Comparison of crystals that contain aluminium by effective electron mass and estimated Vickers hardness

This entry collects 18 crystals that contain aluminium. For each one, the effective electron mass and estimated Vickers hardness were calculated with PBEsol, and the runs were done in Quantum ESPRESSO 7.5.

| crystal | electron mass (mₑ) | estimated Vickers hardness (GPa) |
|---|---|---|
| InAlSb2 (P3m1) | 0.038 | 3.6 |
| AlIn2SbP2 (I-4m2) | 0.057 | 4.3 |
| Al4Sb3As (R3m) | 0.104 | 4.7 |
| Al2InSbAs2 (I-4m2) | 0.067 | 4.7 |
| AlIn2AsP2 (Cm) | 0.075 | 5.2 |
| Al3In2As4P (Imm2) | 0.080 | 5.2 |
| Al3SbAs2 (Imm2) | 0.322 | 5.4 |
| Al3In2As3P2 (R3m) | 0.086 | 5.4 |
| Al2GaSbAs2 (I-4m2) | 0.075 | 5.4 |
| Al5As4P (R3m) | 0.315 | 6.2 |
| Al4As3P (Pmm2) | 0.300 | 6.2 |
| GaAlAs2 (R3m) | 0.061 | 6.2 |
| AlGa2SbP2 (I-4m2) | 0.103 | 6.2 |
| Al3InP4 (P-43m) | 0.462 | 6.3 |
| Al3AsP2 (P3m1) | 0.319 | 6.6 |
| AlGa2As2P (Imm2) | 0.088 | 6.7 |
| AlN (zinc blende) | 0.367 | 18.1 |
| AlB3N4 (Cm) | 0.470 | 33.3 |

Of all entries, AlB3N4 has the highest estimated Vickers hardness (33.3 GPa) and InAlSb2 has the lowest estimated Vickers hardness (3.6 GPa). Looking down the table, you will see that a larger effective electron mass mostly comes with a higher estimated Vickers hardness, although not in every case.

Compare GaAlAs2 with Al4Sb3As. The estimated Vickers hardness is 6.2 GPa for GaAlAs2 and 4.7 GPa for Al4Sb3As, so GaAlAs2 has the higher estimated Vickers hardness. Even so, its effective electron mass is smaller: 0.061 mₑ against 0.104 mₑ. The same kind of exception appears for AlGa2As2P and Al3SbAs2. The estimated Vickers hardness of AlGa2As2P is higher (6.7 GPa against 5.4 GPa for Al3SbAs2), and still its effective electron mass is smaller, with 0.088 mₑ compared with 0.322 mₑ. Averaged over the 12 crystals that contain arsenic, the estimated Vickers hardness is 5.7 GPa, compared with 12.0 GPa for the rest. The estimated Vickers hardness barely separates Al3AsP2 from AlGa2As2P, 6.6 GPa against 6.7 GPa, while the effective electron mass does: 0.319 mₑ for Al3AsP2 and 0.088 mₑ for AlGa2As2P. Whether a crystal in this list can be made is a separate question that such calculations do not answer, and some exist only on paper.